**Crystals of space group P-3m1: densities of states near the Fermi level**

For this table I ran VASP with revTPSS on 10 crystals of space group P-3m1 and took their densities of states near the Fermi level from the output. Before these calculations I had relaxed the crystal structures with PBE+D3(BJ). The mean atomic mass I list is simply worked out from the formula of each crystal.

| crystal | DOS within 0.2 eV of the Fermi level (states/eV per atom) | mean atomic mass (u) |
|---|---|---|
| TiSeS | 0.258 | 52.97 |
| InBP2 | 0.227 | 46.89 |
| BSbP2 | 0.276 | 48.63 |
| HfVSe2S2 | 0.386 | 75.25 |
| AlBP2 | 0.296 | 24.93 |
| ScBP2 | 0.452 | 29.43 |
| VPtSe2S2 | 0.515 | 78.01 |
| HfSnTe4 | 0.336 | 134.60 |
| ZrPt2Se6 | 0.151 | 106.13 |
| TiPt2Se6 | 0.266 | 101.32 |

The density of states near the Fermi level ranges from 0.151 states/eV per atom for ZrPt2Se6 up to 0.515 states/eV per atom for VPtSe2S2. I looked for a trend between mean atomic mass and density of states near the Fermi level, but the values look scattered.